### Band gap and surface energy of films with (11-20) faces that contain oxygen

All values of band gap and surface energy in this table come from r2SCAN+D3(BJ)-ATM calculations performed with the unnamed plane-wave code on 9 films with (11-20) faces that contain oxygen.

| crystal | crystal structure | film | band gap (eV) | surface energy (J/m²) |
|---|---|---|---|---|
| MgZnO2(11-20) | R-3m | 7.5 Å | 1.2 | 2.3 |
| MgSnO3(11-20) | R-3 | 8.0 Å | 2.0 | 1.9 |
| Y2O3(11-20) | P-3m1 | 7.3 Å | 3.2 | 1.7 |
| LaYO3(11-20) | P-3m1 | 5.6 Å | 2.8 | 1.5 |
| MgZn2O3(11-20) | P3m1 | 9.8 Å | 2.1 | 1.4 |
| CuScO2(11-20) | R-3m | 6.4 Å | 2.5 | 1.3 |
| SrTa2O6(11-20) | P-31m | 7.9 Å | 4.7 | 1.2 |
| KSrCO3F(11-20) | P-6m2 | 5.2 Å | 4.2 | 0.6 |
| KBrO3(11-20) | R3m | 8.9 Å | 4.7 | 0.3 |

There is a general tendency for the band gap to be smaller where the surface energy is higher. This does not hold for Y2O3(11-20) compared with MgZn2O3(11-20). With a higher surface energy, 1.7 J/m² versus 1.4 J/m², Y2O3(11-20) nonetheless has a larger band gap, 3.2 eV versus 2.1 eV. On average, crystals that contain magnesium (3 of them) show a surface energy of 1.9 J/m², and the others one of 1.1 J/m².